Effective electron mass, density and band gap of crystals that contain cadmium

Each of the 12 crystals that contain cadmium in the table has its effective electron mass, density and band gap listed, as calculated with PBE in VASP.

| crystal | electron mass (mₑ) | density (g/cm³) | band gap (eV) |
|---|---|---|---|
| BaCdCl2F2 (R-3m) | 0.45 | 4.199 | 2.646 |
| Cr2CdSe4 (spinel) | 0.14 | 5.511 | 0.380 |
| Zn3CdTeSe2S (Pmm2) | 0.09 | 5.082 | 0.756 |
| Mg3Zn2CdTe6 (Pm) | 0.11 | 4.522 | 1.182 |
| Li4Zn3CdP4 (P-43m) | 0.14 | 3.822 | 1.229 |
| Mg6Zn3CdO10 (Pm) | 0.28 | 5.005 | 2.293 |
| Cd2SiGeO6 (R3) | 0.22 | 6.183 | 1.796 |
| MgAl2In2CdS8 (Imm2) | 0.55 | 3.741 | 1.851 |
| Zn3Cd4Te7 (Imm2) | 0.06 | 5.492 | 0.663 |
| Mg3Cd2TeS4 (R3m) | 0.17 | 3.526 | 0.362 |
| CdCO3 (R-3c) | 0.56 | 4.745 | 2.611 |
| CdAl2O4 (spinel) | 0.29 | 5.025 | 2.671 |

The band gap and the effective electron mass tend to rise together: a larger band gap usually comes with a larger effective electron mass. An exception appears with Zn3CdTeSe2S (band gap 0.756 eV, effective electron mass 0.09 mₑ) and Mg3Cd2TeS4 (band gap 0.362 eV, effective electron mass 0.17 mₑ): the crystal with the larger band gap, Zn3CdTeSe2S, has the smaller effective electron mass. The same happens for CdAl2O4 and MgAl2In2CdS8. Although CdAl2O4 has the larger band gap of the two (2.671 eV for CdAl2O4, 1.851 eV for MgAl2In2CdS8), its effective electron mass is smaller, with 0.29 mₑ against 0.55 mₑ for MgAl2In2CdS8.

PBE usually gives volumes slightly larger than measured ones, and so densities slightly too low.